How crystals that contain lead compare in formation energies

Calculations with PBEsol in VASP supply the formation energies of 8 crystals that contain lead, which the following table sets side by side. One column, the mean atomic mass, stands apart: the formula determines it, not the calculations.

```
crystal               formation energy (eV/atom)  mean atomic mass (u)
MgPbSb4O12 (P-31m)                        −1.671                  50.6
Li4Ag2PbBi (R3m)                          −0.339                  82.5
CdPbP2 (R3m)                               0.161                  95.4
Ti2Pb3S7 (I4/mmm)                         −0.776                  78.5
Cd2Pb2Te3Se (Pmmm)                        −0.325                 137.6
ZrHf2SnPb4O12 (Amm2)                      −2.347                  79.4
Cs2CdPbBr5Cl (Pmmm)                       −1.395                 102.0
HfTi2NbPb4O12 (Amm2)                      −2.394                  69.4
```

Between HfTi2NbPb4O12, at −2.394 eV/atom, and CdPbP2, at 0.161 eV/atom, lie the formation energies of all the other crystals. Where the formation energy is higher, the mean atomic mass tends to be higher too. With a formation energy of −0.339 eV/atom, Li4Ag2PbBi outranks Cs2CdPbBr5Cl at −1.395 eV/atom. Its mean atomic mass, however, comes out lower: 82.5 u for Li4Ag2PbBi against 102.0 u for Cs2CdPbBr5Cl. Split the table in two: 3 crystals contain oxygen and average a formation energy of −2.137 eV/atom, and the remaining ones average −0.535 eV/atom.